Listed: c-axis Drude plasma energy and electron mean free path at 300 K of 13 crystals of space group I4/mmm. All values were calculated with r2SCAN in the unnamed plane-wave code.

| crystal | c-axis Drude plasma energy (eV) | electron mean free path at 300 K (nm) |
|---|---|---|
| V3Cu2 | 2.90 | 3 |
| Ti2Cu | 3.25 | 7 |
| WGe2 | 3.30 | 15 |
| NbNi3 | 3.55 | 13 |
| TiGa3 | 4.48 | 13 |
| InNi3 | 5.05 | 11 |
| CuPd2 | 5.81 | 21 |
| Hf2TaC3 | 5.90 | 9 |
| TaW2 | 6.14 | 25 |
| Nb2W | 6.60 | 6 |
| PdPt2 | 7.57 | 6 |
| AgAu3 | 8.51 | 29 |
| Pt | 10.64 | 9 |

In this set, the electron mean free path at 300 K and the c-axis Drude plasma energy appear unrelated. The longest electron mean free path at 300 K in the table is found for AgAu3 (29 nm), the shortest for V3Cu2 (3 nm).